Band gaps for a set of crystals of four elements

The values below are calculated, not measured. They give the band gaps of 9 crystals of four elements, from r2SCAN runs in GPAW 26.7.0. The atomic positions and cells had been relaxed with PBE before these runs. Note one point about the mean atomic mass. It is taken from the formula, not calculated.

```
crystal      structure  band gap (eV)  mean atomic mass (u)
GaIn2Sb2P         P3m1           0.00                 95.64
Ga3In3SbAs5         Pm           0.00                 87.50
Na4Au2SbAs        Amm2           0.60                 85.32
Ba2ZrPbO6       P4/mmm           0.67                 66.91
CeFeCoP2         I-4m2           0.00                 63.37
BaZrAl4Ge4        P2/m           0.00                 62.70
MgZnIn4O8        F-43m           2.02                 48.35
K2TaNbO6           R3m           2.65                 44.80
Al5GaAsP5         Pmm2           1.78                 36.20
```

- The band gap averages 1.78 eV over the 3 crystals that contain oxygen. Over the other crystals it averages 0.40 eV.
- Crystals with a higher mean atomic mass mostly have a smaller band gap. There are exceptions.
- Compare Na4Au2SbAs and BaZrAl4Ge4: mean atomic mass 85.32 u and 62.70 u, band gap 0.60 eV and 0.00 eV. Here the crystal with the higher mean atomic mass has the larger band gap, against the trend.

A calculated result does not mean the crystal can be made. Some of the crystals here are known only on paper.